### Results for crystals of four elements: minimum direct gaps

Runs in SIESTA 5.4.2 with PBEsol+D3 gave the minimum direct gaps of the 10 crystals of four elements listed in the table. The calculations started from structures already relaxed with PBEsol. Unlike the other columns, the mean atomic mass followed directly from the formula.

\begin{tabular}{lrrr}
\hline
crystal & structure & minimum direct gap (eV) & mean atomic mass (u) \\
\hline
LiH2IO & Cmcm & 3.801 & 30.37 \\
CsRbPb2Cl6 & Pmn2\_1 & 3.340 & 84.55 \\
CsRbPb2Br6 & Pmn2\_1 & 2.838 & 111.22 \\
NaLiAl2Se4 & C222\_1 & 2.612 & 49.97 \\
CsRbPb2I6 & Pmn2\_1 & 2.424 & 139.42 \\
LiGa2AgS4 & I-42m & 1.577 & 47.81 \\
Al2GaIn2P5 & R3m & 1.146 & 50.82 \\
Al3Ga2Sb4As & R3m & 0.332 & 78.24 \\
NaLiP2Se4 & Cm & 0.297 & 50.97 \\
Zn3HgTe2S2 & P3m1 & 0.211 & 89.51 \\
\hline
\end{tabular}

Comparing the mean atomic mass with the minimum direct gap gave no clear pattern for this set. The minimum direct gap was largest for LiH2IO (3.801 eV) and smallest for Zn3HgTe2S2 (0.211 eV).